Calculated Fermi velocity and density of states near the Fermi level of crystals of space group R-3m

This table gives the Fermi velocity and density of states near the Fermi level of 10 crystals of space group R-3m as calculated with PBE in FLEUR MaX-R8.1. All calculations start from structures that were relaxed earlier with PBEsol. The mean atomic mass in the table is not a calculated result but follows directly from the formula.

```json
[
  {"crystal": "GaCo", "mean atomic mass (u)": 64.3, "mean Fermi velocity (×10⁵ m/s)": 3.8, "DOS within 0.2 eV of the Fermi level (states/eV per atom)": 0.7},
  {"crystal": "MgHg", "mean atomic mass (u)": 112.4, "mean Fermi velocity (×10⁵ m/s)": 11.4, "DOS within 0.2 eV of the Fermi level (states/eV per atom)": 0.4},
  {"crystal": "MgAg", "mean atomic mass (u)": 66.1, "mean Fermi velocity (×10⁵ m/s)": 11.3, "DOS within 0.2 eV of the Fermi level (states/eV per atom)": 0.3},
  {"crystal": "SrZrSb2", "mean atomic mass (u)": 105.6, "mean Fermi velocity (×10⁵ m/s)": 6.0, "DOS within 0.2 eV of the Fermi level (states/eV per atom)": 0.2},
  {"crystal": "ZnNi", "mean atomic mass (u)": 62.0, "mean Fermi velocity (×10⁵ m/s)": 4.4, "DOS within 0.2 eV of the Fermi level (states/eV per atom)": 0.7},
  {"crystal": "InCo", "mean atomic mass (u)": 86.9, "mean Fermi velocity (×10⁵ m/s)": 3.4, "DOS within 0.2 eV of the Fermi level (states/eV per atom)": 0.9},
  {"crystal": "Lu", "mean atomic mass (u)": 175.0, "mean Fermi velocity (×10⁵ m/s)": 2.7, "DOS within 0.2 eV of the Fermi level (states/eV per atom)": 1.4},
  {"crystal": "InAu", "mean atomic mass (u)": 155.9, "mean Fermi velocity (×10⁵ m/s)": 12.9, "DOS within 0.2 eV of the Fermi level (states/eV per atom)": 0.3},
  {"crystal": "AlCo", "mean atomic mass (u)": 43.0, "mean Fermi velocity (×10⁵ m/s)": 3.5, "DOS within 0.2 eV of the Fermi level (states/eV per atom)": 0.9},
  {"crystal": "AlMo3", "mean atomic mass (u)": 78.7, "mean Fermi velocity (×10⁵ m/s)": 4.3, "DOS within 0.2 eV of the Fermi level (states/eV per atom)": 0.8}
]
```

As a rule, where the Fermi velocity is higher, the density of states near the Fermi level is lower. The tendency does not hold for MgHg compared with SrZrSb2. With 11.4 ×10⁵ m/s its Fermi velocity is higher than the 6.0 ×10⁵ m/s of SrZrSb2, while its density of states near the Fermi level of 0.4 states/eV per atom is higher than 0.2 states/eV per atom.

The series AlCo 3.5 ×10⁵ m/s, GaCo 3.8 ×10⁵ m/s, InCo 3.4 ×10⁵ m/s shows no steady trend in Fermi velocity as the changing element descends its group. No crystal here exceeds InAu in Fermi velocity, which reaches 12.9 ×10⁵ m/s, and none falls below Lu, which comes to 2.7 ×10⁵ m/s.